**Films with (001) faces: ionisation energy and minimum direct gap**

We ran HSE06 calculations in VASP on 10 films with (001) faces, and the table shows the resulting ionisation energy and minimum direct gap. Before these calculations, all structures were relaxed with PBE.

| crystal | crystal structure | film | ionisation energy (eV) | minimum direct gap (eV) |
|---|---|---|---|---|
| PbTe(001) | rock salt | 19.7 Å | 5.1 | 1.55 |
| GaN(001) | rock salt | 8.5 Å | 5.3 | 2.74 |
| Si(001) | C2/m | 11.1 Å, H-capped | 5.4 | 2.07 |
| Ge(001) | P4_32_12 | 7.1 Å, H-capped | 5.6 | 2.15 |
| Li2HIO(001) | Pnma | 13.2 Å | 6.5 | 4.77 |
| CsCl(001) | rock salt | 14.2 Å | 6.7 | 5.76 |
| HfO2(001) | I4_1/amd | 5.3 Å | 6.9 | 5.25 |
| SnO2(001) | rutile | 4.9 Å | 7.4 | 2.09 |
| AlPO4(001) | P2_1 | 9.0 Å | 9.1 | 5.52 |
| SiO2(001) | P4_12_12 | 7.1 Å | 9.3 | 5.28 |

SiO2(001) shows the highest ionisation energy in this set, 9.3 eV, and PbTe(001) the lowest, 5.1 eV. As a rule of thumb for this table, a higher ionisation energy goes along with a larger minimum direct gap, though not in every case. The tendency does not hold for SnO2(001) and Li2HIO(001). Although the ionisation energy of SnO2(001) is higher (7.4 eV against 6.5 eV), its minimum direct gap is smaller than that of Li2HIO(001) (2.09 eV against 4.77 eV). Taken as a group, the 5 crystals that contain oxygen have a mean ionisation energy of 7.8 eV, the others one of 5.6 eV.